Using r2SCAN within VASP 6.6.1, we calculated the formation energy and Fermi velocity of 13 crystals of space group I-4m2. The results are collected in the table. Values of the mean atomic mass follow from the formula of each crystal and are not calculation results.

| crystal | mean atomic mass (u) | formation energy (eV/atom) | mean Fermi velocity (×10⁵ m/s) |
|---|---|---|---|
| NbAl2Ir | 84.77 | -0.54 | 3.63 |
| NbAl2Ru | 61.98 | -0.41 | 4.14 |
| TiSi | 37.98 | -0.28 | 4.13 |
| ZnGaCuIr | 97.72 | -0.27 | 7.68 |
| MgTi2Ga | 47.44 | -0.10 | 1.82 |
| MgGaCu2 | 55.28 | -0.08 | 9.14 |
| TlAuTe2 | 164.14 | -0.04 | 5.66 |
| TlAgSe2 | 117.55 | -0.03 | 5.12 |
| MgGaIn2 | 80.92 | -0.02 | 13.12 |
| AlSb | 74.37 | 0.11 | 12.08 |
| SnBi | 163.84 | 0.12 | 11.24 |
| NiCu2Ag | 73.41 | 0.16 | 6.05 |
| SiPb | 117.64 | 0.60 | 12.33 |

The highest Fermi velocity in the table, 13.12 ×10⁵ m/s, belongs to MgGaIn2, and the lowest, 1.82 ×10⁵ m/s, to MgTi2Ga. The formation energy generally follows the Fermi velocity, being higher in crystals whose Fermi velocity is higher. One departure from the trend concerns NbAl2Ru and MgTi2Ga: the Fermi velocity of NbAl2Ru is higher (4.14 ×10⁵ m/s versus 1.82 ×10⁵ m/s), yet its formation energy (-0.41 eV/atom) is lower than that of MgTi2Ga (-0.10 eV/atom). Likewise, ZnGaCuIr does not follow the trend when compared with TlAgSe2: its Fermi velocity is higher (7.68 ×10⁵ m/s against 5.12 ×10⁵ m/s), whereas its formation energy, at -0.27 eV/atom, is lower than the -0.03 eV/atom of TlAgSe2.